**Calculated density of states near the Fermi level and maximum atomic spin moment of crystals that contain iron**

Below are the density of states near the Fermi level and maximum atomic spin moment of 9 crystals that contain iron, each obtained from an r2SCAN calculation in GPAW. Before these calculations, each structure was relaxed with PBE.

| crystal | structure | DOS within 0.2 eV of the Fermi level (states/eV per atom) | max. spin moment of an atom (μB) |
|---|---|---|---|
| Fe3RhN | Pm-3m | 0.6 | 2.92 |
| Ga2Fe3Mo3C2 | P-4m2 | 0.7 | 2.38 |
| AlFeAsN | P3m1 | 0.5 | 3.64 |
| ZrFe2 | cubic Laves | 0.6 | 2.42 |
| FeGe | P6/mmm | 0.5 | 2.29 |
| RbScFeN2 | P-4m2 | 0.4 | 3.27 |
| CaFeCoBi2 | I-4m2 | 0.5 | 2.95 |
| Cr3Ga2Fe3C2 | P-4m2 | 0.8 | 2.27 |
| Fe2Ni | cubic Laves | 0.7 | 2.67 |

Where the density of states near the Fermi level is higher, the maximum atomic spin moment is usually smaller. One case against the trend: for Fe2Ni the density of states near the Fermi level is 0.7 states/eV per atom and the maximum atomic spin moment is 2.67 μB, for FeGe the density of states near the Fermi level is 0.5 states/eV per atom and the maximum atomic spin moment is 2.29 μB. The higher density of states near the Fermi level here comes with the larger maximum atomic spin moment. Averaged over the 3 crystals that contain nitrogen, the maximum atomic spin moment is 3.28 μB. Averaged over the others, it is 2.50 μB.

Whether each crystal can actually be made is not settled by these calculations. Some are known only on paper.